**Table: volume per atom, Fermi velocity and density of states near the Fermi level for crystals of space group Pmmm**

In this table you will find 7 crystals of space group Pmmm. I computed their volume per atom, Fermi velocity and density of states near the Fermi level with r2SCAN+rVV10, running VASP 6.6.1.

```
crystal,volume per atom (Å³),mean Fermi velocity (×10⁵ m/s),DOS within 0.2 eV of the Fermi level (states/eV per atom)
ZrWSi2,15.9,5.70,0.524
TiTaAl2,16.2,4.66,0.555
ZrHfSi2,17.8,4.47,0.403
TaCoRhRu,13.6,4.01,0.823
FePd2Pt,14.4,3.88,0.744
FeNi2Pt,12.2,3.53,0.718
TiAlCoMo,13.7,3.14,1.040
```

As a rough rule, the higher the density of states near the Fermi level, the smaller the volume per atom, with some exceptions. Not every pair fits. For TiAlCoMo and FeNi2Pt the density of states near the Fermi level is 1.040 states/eV per atom and 0.718 states/eV per atom, the volume per atom 13.7 Å³ and 12.2 Å³, so TiAlCoMo has the larger volume per atom in spite of its higher density of states near the Fermi level. If we sort the table by volume per atom, FeNi2Pt comes at one end with 12.2 Å³ and ZrHfSi2 at the other with 17.8 Å³.